**Notes on volume per atom and elastic constant C11 of crystals that contain tungsten**

I ran MACE-MPA-0 calculations in MACE for 21 crystals that contain tungsten and collected their volume per atom and elastic constant C11 in the table below.

```
crystal     structure  volume per atom (Å³)  C11 (GPa)
TaNbW2         P4/mmm                17.090        398
Rh6WMo          P-6m2                14.335        551
W4C3             R-3m                11.157        450
Nb2WCN2         P-6m2                10.737        445
NbWMo2        Heusler                16.401        571
SrNiWAs2        I-4m2                20.348        114
NbAlWC         P6_3mc                13.813        319
Fe7W            Im-3m                12.121        276
TiAl4W          F-43m                15.128        302
Ni6WMo          P-6m2                11.973        330
ReWS6            P4/m                21.156        152
TaW4C5          P-6m2                10.483        764
Cs2WCl6         Fm-3m                33.799         10
V3WC4           Pm-3m                 9.404        699
WAs2         P6_3/mmc                18.884        173
Zr2NbW3N6        P3m1                11.222        355
PtW3       Cu3Au type                15.724        406
W3MoB8           P3m1                 9.313        614
HfW3Mo2N6       P-3m1                10.343        588
TcW3            Pm-3n                15.396        584
Re2WMoO12        P4mm                14.028        312
```

On the whole, the elastic constant C11 is lower where the volume per atom is larger. One pair that does not fit is NbWMo2 (volume per atom 16.401 Å³, elastic constant C11 571 GPa) and Fe7W (volume per atom 12.121 Å³, elastic constant C11 276 GPa). The volume per atom of NbWMo2 is larger, and still its elastic constant C11 is higher. I get the largest volume per atom for Cs2WCl6, at 33.799 Å³, and the smallest volume per atom for W3MoB8, at 9.313 Å³. I split the table: the 5 crystals that contain carbon average 11.119 Å³ in volume per atom, the remaining ones 16.079 Å³.